# Crystals that contain calcium and their band gaps

We calculated the band gaps of 12 crystals that contain calcium with HSE06@PBE in GPAW 26.7.0. The results are collected in the table below. The crystal structures were relaxed beforehand with a different method, PBE. Unlike the other columns, the mean atomic mass is fixed by the formula and needs no calculation.

| crystal | structure | band gap (eV) | mean atomic mass (u) |
|---|---|---|---|
| Ca2ClF3 | R3m | 7.3 | 28.77 |
| CaCl2 | rutile | 6.9 | 36.99 |
| Ca2SiCO6 | R32 | 5.6 | 21.62 |
| CaMgWMoO8 | I-4 | 4.9 | 39.35 |
| CsCaIBr2 | Pmma | 4.7 | 91.94 |
| CaReH9 | P6_3/mmc | 4.5 | 21.40 |
| Cs2CaZnBr6 | Fm-3m | 3.7 | 85.07 |
| Ca2SnS4 | Ama2 | 3.4 | 46.73 |
| CaZnO2 | P-4m2 | 3.4 | 34.36 |
| Ca3BN3 | P4/mmm | 1.6 | 24.72 |
| Na2Ca2SbAs | P4mm | 1.5 | 53.80 |
| Ba3CaH8 | Pm-3m | 1.4 | 38.34 |

Knowing the mean atomic mass of a crystal in this table does not tell us much about its band gap.

Some of these crystals exist only on paper. Calculations like these do not show which of them can be made.